All values below are calculated results, not measurements: density and lattice parameter b of 12 crystals of space group Pm that contain antimony, obtained with LDA using SIESTA.

```
crystal        density (g/cm³)  b (Å)
LiInBi7SbTe14            7.709  4.347
LiInBiSb7Te14            6.806  4.284
Si3Ge3Sb8                4.755  4.330
Al3Ga2InSb6              5.037  4.364
Pb3Sb                   10.461  5.707
In4SbAs2N                6.076  4.135
Sb4Te2SeS3               5.784  4.050
BiSbTe2Se                7.278  4.258
Bi3Sb                    9.360  4.471
Al2Ga2Sb3P               4.680  4.204
Al2Ga2SbP3               3.859  3.961
Ge2Sb4Te7Se              6.452  4.223
```

Lattice parameter b ranges from 3.961 Å for Al2Ga2SbP3 to 5.707 Å for Pb3Sb. Density tends to follow lattice parameter b: the entries with a larger lattice parameter b mostly show a higher density. Compare Al3Ga2InSb6 with BiSbTe2Se: lattice parameter b 4.364 Å against 4.258 Å, so Al3Ga2InSb6 has the larger lattice parameter b. Its density, 5.037 g/cm³, is still lower than the 7.278 g/cm³ of BiSbTe2Se. With lattice parameter b at 4.347 Å and 4.364 Å, LiInBi7SbTe14 and Al3Ga2InSb6 are almost equal there, yet their density differs: 7.709 g/cm³ against 5.037 g/cm³.